Calculations with PBE, performed in CP2K, provide the mean nearest-neighbour distance and density of the 9 crystals of space group R-3m tabulated below. The column for mean atomic mass requires no calculation, since it is determined by the chemical formula.

```json
[
  {"crystal": "GaCuF4", "mean nearest-neighbour distance (Å)": 2.082, "mean atomic mass (u)": 35, "density (g/cm³)": 4.995},
  {"crystal": "ZrRuN2", "mean nearest-neighbour distance (Å)": 2.200, "mean atomic mass (u)": 55, "density (g/cm³)": 8.553},
  {"crystal": "GaIn4N5", "mean nearest-neighbour distance (Å)": 2.310, "mean atomic mass (u)": 60, "density (g/cm³)": 7.924},
  {"crystal": "Si4Ge", "mean nearest-neighbour distance (Å)": 2.376, "mean atomic mass (u)": 37, "density (g/cm³)": 2.920},
  {"crystal": "Mg2Ni3P", "mean nearest-neighbour distance (Å)": 2.444, "mean atomic mass (u)": 43, "density (g/cm³)": 5.361},
  {"crystal": "Ti2Si", "mean nearest-neighbour distance (Å)": 2.474, "mean atomic mass (u)": 41, "density (g/cm³)": 3.922},
  {"crystal": "Al4Ni2IrRu", "mean nearest-neighbour distance (Å)": 2.553, "mean atomic mass (u)": 65, "density (g/cm³)": 8.298},
  {"crystal": "InAgS2", "mean nearest-neighbour distance (Å)": 2.709, "mean atomic mass (u)": 72, "density (g/cm³)": 5.801},
  {"crystal": "CuAg3Ru4", "mean nearest-neighbour distance (Å)": 2.723, "mean atomic mass (u)": 99, "density (g/cm³)": 10.916}
]
```

The highest density in the table belongs to CuAg3Ru4 (10.916 g/cm³), whereas the lowest density is found for Si4Ge (2.920 g/cm³). As a rule, though not without exceptions, a higher mean atomic mass is accompanied by a higher density.

A counterexample is provided by InAgS2 and ZrRuN2. The former has the higher mean atomic mass, 72 u as opposed to 55 u, but the lower density, 5.801 g/cm³ as opposed to 8.553 g/cm³. The comparison between InAgS2 and ZrRuN2 shows that atomic mass alone does not determine density. The atoms of InAgS2 occupy more volume, at 20.52 Å³ per atom as opposed to 10.69 Å³, and this is why InAgS2 is the less dense crystal despite its heavier atoms. Separating out the 3 crystals that contain ruthenium gives a mean density of 9.256 g/cm³ for this subset and 5.154 g/cm³ for the others.